## Crystals of space group P4/mmm compared by basal-plane Drude plasma energy, density and basal-plane product of resistivity and mean free path

Using r2SCAN in the unnamed plane-wave code, we obtained the basal-plane Drude plasma energy, density and basal-plane product of resistivity and mean free path of 8 crystals of space group P4/mmm. The table shows them.

| crystal | basal-plane Drude plasma energy (eV) | density (g/cm³) | basal-plane product of resistivity and mean free path (×10⁻¹⁶ Ω m²) |
|---|---|---|---|
| Al2CuRh3 | 5.48 | 9.052 | 9.408 |
| Sc2AlGa | 3.74 | 4.098 | 18.995 |
| TiAl2Co | 4.49 | 4.905 | 10.062 |
| NbMo5 | 7.71 | 9.911 | 7.401 |
| ZrTaGe2 | 4.24 | 9.114 | 15.096 |
| Nb3AlRu2 | 5.01 | 8.634 | 9.134 |
| Ru3MoSi2 | 6.59 | 9.653 | 8.130 |
| AlCo2Mo | 5.09 | 8.373 | 11.747 |

For basal-plane Drude plasma energy, NbMo5 stands at the top with 7.71 eV. Sc2AlGa stands at the bottom with 3.74 eV. The basal-plane Drude plasma energy largely runs against the basal-plane product of resistivity and mean free path. Crystals with a larger basal-plane product of resistivity and mean free path mostly show a lower basal-plane Drude plasma energy.

Compare Al2CuRh3 with Nb3AlRu2. The basal-plane product of resistivity and mean free path of Al2CuRh3 is larger, at 9.408 ×10⁻¹⁶ Ω m² against 9.134 ×10⁻¹⁶ Ω m². But its basal-plane Drude plasma energy is higher, at 5.48 eV against 5.01 eV. For the 3 crystals that contain molybdenum, the basal-plane Drude plasma energy averages 6.46 eV. The remaining crystals average 4.59 eV.